**Lattice parameter a, degree of spin polarisation near the Fermi level and maximum atomic spin moment of crystals of space group P-6m2 that contain selenium**

The following table summarizes the lattice parameter a, degree of spin polarisation near the Fermi level and maximum atomic spin moment of 9 crystals of space group P-6m2 that contain selenium, as calculated with the unnamed code at the rVV10 level.

```
crystal	a (Å)	degree of spin polarisation (%)	max. spin moment of an atom (μB)
TaFeTe2Se2	3.544	7	1.87
ReMoSe4	3.382	30	0.43
NbFeSe2S2	3.364	17	1.63
TaCrTe2Se2	3.575	39	2.14
TaMnTe2Se2	3.579	16	2.81
TaFeSe2S2	3.355	13	1.61
VFeSe2S2	3.263	28	1.71
NbFeTe2Se2	3.580	13	1.84
FeSbSe2S2	3.577	31	1.98
```

The smallest lattice parameter a is obtained for VFeSe2S2, with 3.263 Å, and the largest for NbFeTe2Se2, with 3.580 Å. A tendency for the maximum atomic spin moment to be larger in crystals whose lattice parameter a is larger can be seen in the table. This tendency does not hold for ReMoSe4 and VFeSe2S2. Although ReMoSe4 has the larger lattice parameter a of the two (3.382 Å against 3.263 Å), its maximum atomic spin moment, 0.43 μB, is smaller than that of VFeSe2S2, 1.71 μB. Along the series VFeSe2S2 3.263 Å, NbFeSe2S2 3.364 Å, TaFeSe2S2 3.355 Å, in which one element is exchanged for the one below it in the same group, the lattice parameter a does not follow a monotonic course. The lattice parameter a of TaMnTe2Se2 and NbFeTe2Se2 is almost the same (3.579 Å and 3.580 Å), but their maximum atomic spin moment differs clearly (2.81 μB and 1.84 μB). Averaged over the 4 crystals that contain tellurium, the lattice parameter a is 3.570 Å. For the rest of the table, the average is 3.388 Å.